Density of states near the Fermi level and volume per atom for a set of crystals of space group Pm

For 13 crystals of space group Pm, we calculated the density of states near the Fermi level and volume per atom with PBEsol in VASP, and the results are collected in the table below. From the formula alone, the mean atomic mass is fixed, so it is not a computed result.

| crystal | DOS within 0.2 eV of the Fermi level (states/eV per atom) | volume per atom (Å³) | mean atomic mass (u) |
|---|---|---|---|
| CuSnBi2 | 0.52 | 25.526 | 150 |
| NbPt2Mo | 0.87 | 15.455 | 145 |
| ZrHfPdSi | 0.71 | 17.904 | 101 |
| NiPt3Si3Ge | 0.28 | 14.509 | 100 |
| NiPdPt2Si4 | 0.28 | 14.052 | 83 |
| Ru4Si3Ge | 0.67 | 13.588 | 70 |
| CoNi3SiGe3 | 0.30 | 12.668 | 60 |
| Al4Ni3Pt | 0.34 | 12.640 | 60 |
| HfTiCr2N2 | 0.69 | 11.229 | 60 |
| Ni2Ru2Si3Ge | 0.35 | 12.950 | 60 |
| V2CoPtSi4 | 0.49 | 13.054 | 59 |
| MnFe4Co | 1.18 | 10.819 | 56 |
| ZrTi2Ni2Si3 | 0.99 | 14.258 | 49 |

Crystals with a higher mean atomic mass tend to have a larger volume per atom as well. Exceptions do occur. CoNi3SiGe3 has a higher mean atomic mass than ZrTi2Ni2Si3 (60 u against 49 u), yet its volume per atom is smaller (12.668 Å³ against 14.258 Å³). Nor does the tendency hold for Al4Ni3Pt and V2CoPtSi4. Here the mean atomic mass of Al4Ni3Pt, 60 u, is higher than the 59 u of V2CoPtSi4, but the corresponding volume per atom values are 12.640 Å³ and 13.054 Å³, so the volume per atom of Al4Ni3Pt is smaller. Among the crystals listed, the largest volume per atom is found for CuSnBi2, at 25.526 Å³, while MnFe4Co has the smallest, at 10.819 Å³.